## Elastic constant C12, density and volume per atom calculated for crystals of space group R-3m that contain antimony

The table below lists the elastic constant C12, density and volume per atom of 6 crystals of space group R-3m that contain antimony. All values were calculated with PBE in the unnamed plane-wave code.

| crystal | C12 (GPa) | density (g/cm³) | volume per atom (Å³) |
|---|---|---|---|
| KSbS2 | 20 | 3.5 | 26.646 |
| B6Sb | 105 | 4.3 | 10.391 |
| MgGa2Sb2 | 28 | 5.0 | 26.947 |
| In2SbP | 46 | 6.3 | 25.045 |
| Sb | 24 | 6.3 | 31.865 |
| InFe2Co4Sb | 116 | 9.0 | 13.482 |

Crystals with a higher elastic constant C12 tended to have a smaller volume per atom. MgGa2Sb2 and KSbS2 went against this. With 28 GPa, MgGa2Sb2 had a higher elastic constant C12 than KSbS2, which had 20 GPa. Even so, the volume per atom of MgGa2Sb2, 26.947 Å³, was larger than that of KSbS2, 26.646 Å³. InFe2Co4Sb had the highest elastic constant C12 of all the crystals, 116 GPa, whereas the elastic constant C12 of KSbS2 was the lowest, 20 GPa.